### Distance to the site's neighbours and change in volume per atom for a set of point defects in crystals that contain antimony

Calculations with PET-OMat-S+D3(BJ) in UPET provided the distance to the site's neighbours and change in volume per atom of the 20 point defects in crystals that contain antimony in the table.

| crystal | crystal structure | defect | mean distance to neighbours (Å) | change in volume (%) |
|---|---|---|---|---|
| Sb2Te2Se | R-3m | 7.14% Ti | 2.7180 | -0.6 |
| Al5SbAs2P2 | Imm2 | Sn-doped, cell of 30 atoms | 2.5944 | 2.7 |
| K3SbSe4 | R3c | S-doped, cell of 32 atoms | 2.3672 | -0.5 |
| AlGa2Sb2As | Cmc2_1 | 12.5% Te | 2.7304 | 0.7 |
| BiSbTeSe2 | Cm | Cl-doped, cell of 30 atoms | 2.9160 | 0.5 |
| In6SbAs2P3 | P3m1 | S-doped, cell of 36 atoms | 2.6642 | 0.0 |
| GaInSbAs | Pmm2 | 25% Ge | 2.6311 | 1.0 |
| CoSb3 | Im-3 | Pt-doped, cell of 32 atoms | 2.6406 | 1.9 |
| Sb2TeSeS | P-1 | P-doped, cell of 30 atoms | 2.6410 | -1.0 |
| AlIn5Sb2P4 | P3m1 | As-doped, cell of 36 atoms | 2.5944 | -1.2 |
| Zn2Sn2SbAs3 | C2 | Cd-doped, cell of 32 atoms | 2.6540 | 1.4 |
| GaInSb2 | P1 | Te-doped, cell of 36 atoms | 2.8531 | 0.7 |
| Al3SbAs2 | P3m1 | Te-doped, cell of 24 atoms | 2.7132 | 2.2 |
| Sb2SeSI2 | Pmc2_1 | Te-doped, cell of 24 atoms | 2.9047 | 1.7 |
| AlInSbP | P3m1 | 11.1% Si | 2.5280 | 0.5 |
| AlIn2Sb2As | Imm2 | 10% Se, −4.5% biaxial strain in the (001) plane | 2.7367 | -0.5 |
| Ga7SbAs3P3 | Imm2 | Si-doped, cell of 28 atoms | 2.3454 | -0.3 |
| Al2GaIn2Sb5 | Cm | 25% Hg | 2.7871 | -0.5 |
| Sb2AsS2 | C2/m | Al-doped, cell of 30 atoms | 2.4928 | -0.9 |
| BiSb3Te3Se3 | P1 | Pb-doped, cell of 30 atoms | 3.1351 | -0.1 |

Sorting the crystals by distance to the site's neighbours does not produce any clear ordering in change in volume per atom. The change in volume per atom ranges from -1.2 % for As-doped AlIn5Sb2P4 to 2.7 % for Sn-doped Al5SbAs2P2.